### Computed longitudinal speed of sound, Poisson's ratio, Young's modulus and density of crystals of space group Pmma

For 13 crystals of space group Pmma, the longitudinal speed of sound, Poisson's ratio, Young's modulus and density given here were computed with PET-OMAD-S, using UPET.

| crystal | longitudinal speed of sound (km/s) | Poisson's ratio | Young's modulus (GPa) | density (g/cm³) |
|---|---|---|---|---|
| ZrTaN2 | 6.529 | 0.2597 | 394.6 | 11.32 |
| SiGe | 5.888 | 0.2535 | 113.0 | 3.94 |
| PtMo | 5.414 | 0.2885 | 365.2 | 16.26 |
| OsRe | 5.277 | 0.2778 | 481.9 | 22.01 |
| Ti2TaVMo2 | 5.162 | 0.3628 | 140.9 | 9.01 |
| IrW | 5.110 | 0.2874 | 425.3 | 21.21 |
| PtW | 4.906 | 0.2933 | 380.6 | 20.90 |
| NbPt | 4.883 | 0.3072 | 260.7 | 15.03 |
| PtRe | 4.850 | 0.3084 | 369.3 | 21.66 |
| CaZrIr4 | 4.638 | 0.3206 | 220.0 | 14.66 |
| ZrHfV2Re2 | 4.391 | 0.3852 | 125.0 | 12.53 |
| Se | 3.474 | 0.3955 | 35.0 | 6.00 |
| CdAu | 3.155 | 0.3973 | 67.1 | 14.15 |

There is a broad tendency for the Young's modulus to follow the density, so that a higher density mostly comes with a higher Young's modulus. Among the crystals that break the pattern are NbPt and ZrTaN2, where a higher density for NbPt (15.03 g/cm³ against 11.32 g/cm³) goes with a lower Young's modulus (260.7 GPa against 394.6 GPa). A similar exception holds for CdAu compared with Ti2TaVMo2: with 14.15 g/cm³ against 9.01 g/cm³, CdAu has the higher density, but its Young's modulus is lower, at 67.1 GPa as opposed to 140.9 GPa for Ti2TaVMo2. The density ranges from 3.94 g/cm³ for SiGe to 22.01 g/cm³ for OsRe. The 4 crystals that contain platinum have a mean density of 18.46 g/cm³, while the remaining ones average 12.76 g/cm³.